## Zinc-doped crystals: calculated change in volume per atom, substitution energy and distance to the site's neighbours

The values in the table were obtained from PET-OMat-S+D3(BJ) calculations in UPET and cover the change in volume per atom, substitution energy and distance to the site's neighbours of 6 zinc-doped crystals.

| crystal | crystal structure | defect | change in volume (%) | substitution energy (eV) | mean distance to neighbours (Å) |
|---|---|---|---|---|---|
| LiAlO2 | P4_12_12 | Zn-doped, cell of 32 atoms | 2.51 | 3.789 | 2.029 |
| TaInO4 | P2/c | Zn-doped, cell of 24 atoms | −1.61 | 2.428 | 2.154 |
| Mg2Ge | antifluorite | Zn-doped, cell of 24 atoms | −1.15 | 0.662 | 2.702 |
| AlBP2 | P-4m2 | Zn-doped, cell of 32 atoms | −0.69 | 0.605 | 2.296 |
| Al2TeSe | P3m1 | Zn-doped, cell of 32 atoms | −0.42 | 0.533 | 2.523 |
| BiSb3Te3Se3 | R3m | Zn-doped, cell of 30 atoms | −1.79 | 0.194 | 2.850 |

Crystals with a larger distance to the site's neighbours mostly had a lower substitution energy. The tendency did not hold for Zn-doped Mg2Ge and Zn-doped AlBP2. Although the distance to the site's neighbours of Zn-doped Mg2Ge was larger (2.702 Å, compared with 2.296 Å), its substitution energy came out higher (0.662 eV, compared with 0.605 eV).

Of the crystals in the table, Zn-doped BiSb3Te3Se3 had the largest distance to the site's neighbours, at 2.850 Å, and Zn-doped LiAlO2 the smallest distance to the site's neighbours, at 2.029 Å. Splitting the table gave a mean distance to the site's neighbours of 2.283 Å for the 3 crystals that contain aluminium and of 2.569 Å for the rest. The defect energies were for neutral defects, with atoms added or removed by exchange with the pure elements.